For 16 crystals that contain oxygen, the maximum atomic spin moments given below were computed with CP2K 2026.2 at the PBE level. The crystal structures entering these calculations had been optimized with PBEsol. The mean atomic mass requires no calculation and is obtained from the chemical formula. These results do not show that every crystal considered can be synthesised. Several of the structures are hypothetical.

```
crystal,structure,mean atomic mass (u),max. spin moment of an atom (μB)
CdNi2O4,I4_1/a,41.97,0.758
HfTi2VO8,Pmmm,37.76,1.139
HfMo2SiO8,I-4,43.87,0.000
LaAl2FeO6,I-42m,34.47,4.107
BaSrFeCuO6,F-43m,44.03,0.000
TiFe2PbO6,R3,46.28,3.893
Sr3ZrHfRuO9,P3m1,51.84,1.462
Mn2FeAuO6,R3,45.87,3.848
ScAlFe2O6,R3,27.96,3.887
CaMnO3,I4/mcm,28.60,2.579
RbZr2FeO6,Amm2,41.98,4.086
Al2CoO4,spinel,25.27,2.668
YFeAsO,P4/nmm,58.92,0.342
La2AlFeO6,Fm-3m,45.66,4.125
Ti2MoSnO8,Immm,36.53,1.649
Ta2Mn2O7,Fd-3m,53.07,4.960
```

A comparison of the mean atomic mass with the maximum atomic spin moment yields no discernible pattern across this set. For the 3 entries that contain hafnium, the mean maximum atomic spin moment amounts to 0.867 μB, as against 2.839 μB for the rest. A similar mean atomic mass does not imply a similar maximum atomic spin moment, as the case of CdNi2O4 (41.97 u, 0.758 μB) and RbZr2FeO6 (41.98 u, 4.086 μB) shows.